Calculated change in volume per atom and distance to the site's neighbours of point defects in crystals that contain oxygen

The 15 point defects in crystals that contain oxygen in the table were treated with SevenNet-0 in SevenNet 0.13.0, and their change in volume per atom and distance to the site's neighbours are given as calculated.

| crystal | crystal structure | defect | change in volume (%) | mean distance to neighbours (Å) |
|---|---|---|---|---|
| Rb2K2Br2O | Imm2 | 25% Ba | 6.2 | 2.254 |
| WO3 | P4/nmm | 25% Bi | 5.5 | 2.056 |
| ZrSiO4 | F-43m | Ga-doped, cell of 24 atoms | 4.8 | 1.827 |
| SiO2 | C2 | 12.5% Al | 3.6 | 1.752 |
| SnSiO4 | P-42_1m | 12.5% N | 2.9 | 2.083 |
| GeSn3O8 | Pmmm | F-doped, cell of 24 atoms | 2.4 | 2.196 |
| LiNiO2 | I4_1/amd | Zn-doped, cell of 32 atoms | 2.1 | 2.048 |
| HfTiO4 | I-4m2 | Ta-doped, cell of 30 atoms | 2.0 | 2.013 |
| Zr2HfTiO8 | I-4 | Fe-doped, cell of 48 atoms | 1.7 | 1.911 |
| MgTi2MnO6 | R3 | Sb-doped, cell of 40 atoms | 1.6 | 2.033 |
| Sc2O3 | C2/m | F-doped, cell of 30 atoms | 1.1 | 2.337 |
| Hf6O | P-31c | 25% C | 0.6 | 2.271 |
| BaSrTi2O6 | R3m | F-doped, cell of 30 atoms | 0.2 | 2.244 |
| Ta2O5 | Cmmm | F-doped, +1.5% biaxial strain in the (001) plane, cell of 28 atoms | -0.4 | 2.151 |
| Sr2RuSnO6 | I4/m | Ga-doped, cell of 40 atoms | -0.7 | 2.028 |

- The smallest change in volume per atom, -0.7 %, belongs to Ga-doped Sr2RuSnO6, and the largest, 6.2 %, to Rb2K2Br2O with 25% Ba.
- The distance to the site's neighbours and the change in volume per atom show no clear relation in this table.
- Crystals that contain silicon, 3 in number, average 3.8 % in change in volume per atom, while the remainder average 1.9 %.
- Although the distance to the site's neighbours is almost equal for the two crystals (2.056 Å for WO3 with 25% Bi, 2.033 Å for Sb-doped MgTi2MnO6), they differ clearly in change in volume per atom (5.5 % against 1.6 %).